**Films with (001) faces: ionisation energy, minimum direct gap and mean nearest-neighbour distance**

The following table collects ionisation energy, minimum direct gap and mean nearest-neighbour distance for 16 films with (001) faces. These are calculated values, obtained with r2SCAN using VASP.

```
crystal        crystal structure    film  ionisation energy (eV)  minimum direct gap (eV)  mean nearest-neighbour distance (Å)
BeO(001)                P4_2/mnm  10.8 Å                   7.304                     6.22                                1.582
CaTiO3(001)                 Pnma   8.0 Å                   6.357                     2.64                                1.969
KHgS(001)                   C2/m   7.1 Å                   3.225                     1.62                                2.834
AgPbAsS3(001)             P2_1/c  10.8 Å                   5.607                     1.95                                2.403
YN(001)                rock salt  17.2 Å                   3.341                     0.58                                2.393
GeO2(001)               P4_12_12  10.8 Å                   8.337                     2.75                                1.722
TiO2(001)                 rutile   4.4 Å                   5.643                     1.82                                1.869
PbSe(001)              rock salt   9.3 Å                   4.633                     1.07                                2.988
AlSiP3(001)                 Pnma   6.1 Å                   5.335                     1.71                                2.263
PbF2(001)                   Pnma   7.6 Å                   6.699                     5.12                                2.354
YSc4N5(001)                 I4/m   4.6 Å                   3.290                     0.98                                2.150
ZrHfO4(001)              P-42_1m   6.4 Å                   6.522                     4.53                                1.953
InI(001)                    Cmcm   9.3 Å                   5.437                     2.08                                3.178
PdF2(001)                 rutile   3.5 Å                   5.687                     0.23                                1.926
SnO2(001)               P4_2/mnm   4.8 Å                   6.482                     1.21                                1.968
NaReO4(001)               I4_1/a   8.7 Å                   8.432                     3.87                                1.863
```

- The minimum direct gap of BeO(001), 6.22 eV, is the largest in the table, while that of PdF2(001), 0.23 eV, is the smallest.
- Crystals with a higher ionisation energy tend to have a larger minimum direct gap as well.
- The tendency is not without exceptions. Compare PdF2(001) with KHgS(001): the ionisation energy of PdF2(001), 5.687 eV, is higher than the 3.225 eV of KHgS(001), and yet the minimum direct gap of PdF2(001), 0.23 eV, is smaller than that of KHgS(001), 1.62 eV.
- If we take the 7 crystals that contain oxygen, their mean minimum direct gap is 3.29 eV. For the remaining crystals it is 1.70 eV.